The table lists the minimum direct gap, ionisation energy and surface energy of 16 films that contain mercury, calculated with PBEsol in VASP 6.6.1.

```
crystal           crystal structure    film  minimum direct gap (eV)  ionisation energy (eV)  surface energy (J/m²)
KHgSe(001)                     C2/m  21.7 Å                     0.87                    3.27                   0.15
HgTe(110)               zinc blende   9.3 Å                     0.62                    4.89                   0.17
MgZnHg3Te5(100)                Imm2   6.8 Å                     0.99                    5.00                   0.25
CdHg2Te3(11-20)                P3m1   9.2 Å                     0.83                    5.02                   0.20
MgHg2Te3(100)                 I-4m2   6.9 Å                     1.06                    5.08                   0.25
Cd3Hg2Te5(100)                I-4m2   4.6 Å                     1.48                    5.21                   0.20
Hg4TeSeS2(010)                   Cm   4.3 Å                     1.24                    5.34                   0.13
ZnCdHg4Se6(010)                  Cm  19.2 Å                     0.26                    5.39                   0.21
ZnCdHgSe3(11-20)               P3m1  10.5 Å                     0.96                    5.53                   0.26
CdHgS2(100)                  Pna2_1   3.6 Å                     1.42                    5.54                   0.24
MgHgTeSe(11-20)                P3m1   8.9 Å                     1.27                    5.70                   0.22
MgZn3HgS5(11-20)                R3m   5.8 Å                     2.05                    5.88                   0.47
Zn3Hg2S5(11-20)                 R3m   3.9 Å                     2.04                    5.89                   0.26
Zn3HgS4(010)                     Cm   9.6 Å                     1.80                    5.92                   0.36
MgHgO2(11-20)                  P3m1   8.4 Å                     0.95                    6.05                   0.64
AlGaHgO4(11-20)                 R3m   7.8 Å                     1.29                    6.74                   0.43
```

Ionisation energy and surface energy tend to rise together in this table. Hg4TeSeS2(010) and MgZnHg3Te5(100) do not fit. The ionisation energy is higher for Hg4TeSeS2(010) (5.34 eV against 5.00 eV), while the surface energy of Hg4TeSeS2(010) is lower (0.13 J/m² against 0.25 J/m²).